## Computed minimum direct gap and effective hole mass for a set of crystals of four elements

Using SIESTA with PBE, we calculated the minimum direct gap and effective hole mass of 17 crystals of four elements. The table summarizes the values. Unlike the other columns, the mean atomic mass comes from the formula alone, not from the calculations.

```
crystal             mean atomic mass (u)  minimum direct gap (eV)  hole mass (mₑ)
Al2GaIn2P5 (C2)                       51                     1.69           0.245
Zn3HgSeS3 (Pm)                        71                     0.81           0.297
AlGa3In2N6 (Pm)                       46                     0.67           0.313
ScAlGaN3 (I4mm)                       31                     0.84           0.325
Ba2Hf2SO5 (I4/mmm)                    74                     2.11           0.514
Al2GaInN4 (Pm)                        37                     1.67           0.551
La2ScAlO6 (P4/mmm)                    45                     2.94           0.770
TaNbAg2O6 (P4/m)                      59                     1.31           0.789
SrZrAl2O6 (I-42m)                     33                     2.81           1.012
KLiTa2S6 (R3)                         60                     1.01           1.083
Ba2ScTaO6 (Fm-3m)                     60                     2.98           1.301
BaLaScO4 (I4mm)                       55                     3.14           1.504
RbLiTa2O6 (R3m)                       55                     2.61           1.555
Na3ScI4F2 (I4/mmm)                    66                     2.64           1.982
ZrHfSi2O8 (I-4m2)                     38                     4.87           2.342
Li16Ta2N8O (R-3)                      22                     3.52           2.916
Li16Nb2N8O (R-3)                      16                     3.54           2.961
```

In most cases, a larger effective hole mass goes together with a larger minimum direct gap. Compare KLiTa2S6 and Ba2Hf2SO5: the effective hole mass is larger for KLiTa2S6 (1.083 mₑ as opposed to 0.514 mₑ), yet the minimum direct gap of KLiTa2S6 is smaller, at 1.01 eV against 2.11 eV. The largest effective hole mass in the table belongs to Li16Nb2N8O (2.961 mₑ), and the smallest belongs to Al2GaIn2P5 (0.245 mₑ).